**Calculated work function, density of states near the Fermi level and maximum atomic spin moment for films that contain cobalt**

The table gives work function, density of states near the Fermi level and maximum atomic spin moment of 6 films that contain cobalt. These are calculated values, obtained with vdW-DF in SIESTA. Before these calculations, the structures were relaxed with PBE.

| crystal | crystal structure | film | work function (eV) | DOS within 0.2 eV of the Fermi level (states/eV per atom) | max. spin moment of an atom (μB) |
|---|---|---|---|---|---|
| Ti2Al3Co5Cu5(100) | – | 7 Å, Ti at the surface | 3.623 | 0.79 | 1.2 |
| TiCo(110) | CsCl type | 6.3 Å | 3.749 | 0.75 | 0.2 |
| Al3In2Co5Cu5(100) | – | 7 Å, In at the surface | 4.065 | 0.89 | 1.3 |
| Al3Co5Cu5Sn2(100) | – | 7 Å, Sn at the surface | 4.182 | 0.87 | 1.3 |
| MnCo3(110) | Pmmm | 6.1 Å | 4.519 | 1.23 | 3.8 |
| FeCoNi(001) | P2/m | 18.2 Å | 4.675 | 0.88 | 2.8 |

In most cases, a larger maximum atomic spin moment goes with a higher density of states near the Fermi level. Compare FeCoNi(001) and Al3In2Co5Cu5(100). Maximum atomic spin moment: 2.8 μB and 1.3 μB. Density of states near the Fermi level: 0.88 states/eV per atom and 0.89 states/eV per atom. So FeCoNi(001) has the larger maximum atomic spin moment but the lower density of states near the Fermi level. The density of states near the Fermi level of MnCo3(110) is the highest in the set (1.23 states/eV per atom). The density of states near the Fermi level of TiCo(110) is the lowest (0.75 states/eV per atom).